Calculations with PBE in SIESTA 5.4.2 give the densities of states near the Fermi level shown here. The set holds 8 crystals that contain nitrogen. Structure relaxation was done separately, with PBEsol. The formula fixes the mean atomic mass. It is not an output of the calculations.

| crystal | structure | mean atomic mass (u) | DOS within 0.2 eV of the Fermi level (states/eV per atom) |
|---|---|---|---|
| HfTaWN3 | Imm2 | 98 | 0.363 |
| Ti2CN | C2/m | 30 | 0.318 |
| Nb3VC2N2 | P3m1 | 48 | 0.578 |
| Ti2NbCN2 | P3m1 | 38 | 0.376 |
| TaCr3CN3 | P3m1 | 49 | 0.403 |
| Ti4CN3 | Pmmm | 31 | 0.387 |
| AlSn3N | Pm-3m | 79 | 0.479 |
| Zr2HfNbN4 | P-6m2 | 64 | 0.356 |

In this table, density of states near the Fermi level and mean atomic mass show no clear relation. By density of states near the Fermi level, HfTaWN3 and Zr2HfNbN4 are almost equal (0.363 states/eV per atom and 0.356 states/eV per atom). By mean atomic mass, they are not: 98 u against 64 u.

A caution: some of these crystals exist only on paper. Calculations of this kind do not show which ones can be made.